### Crystals that contain silicon: calculated effective electron mass and minimum direct gap

The effective electron mass and minimum direct gap of 7 crystals that contain silicon were calculated with SCAN, using GPAW, and are collected in the table. Before these calculations, all structures were relaxed with PBE.

| crystal | electron mass (mₑ) | minimum direct gap (eV) |
|---|---|---|
| ZrSiO4 (F-43m) | 0.66 | 5.4 |
| HfSiO4 (F-43m) | 0.64 | 5.3 |
| SiGeO4 (F-43m) | 0.48 | 4.8 |
| SnSiO4 (F-43m) | 0.49 | 3.5 |
| SnSiO4 (P6_3mc) | 0.49 | 3.5 |
| HfSiO4 (Cmmm) | 0.54 | 2.4 |
| SiSnC2 (P6_3mc) | 0.31 | 2.3 |

Crystals with a larger effective electron mass tend to have a larger minimum direct gap. HfSiO4 (Cmmm) and SiGeO4 depart from this tendency. HfSiO4 (Cmmm) has the larger effective electron mass (0.54 mₑ against 0.48 mₑ), yet its minimum direct gap (2.4 eV) is smaller than that of SiGeO4 (4.8 eV).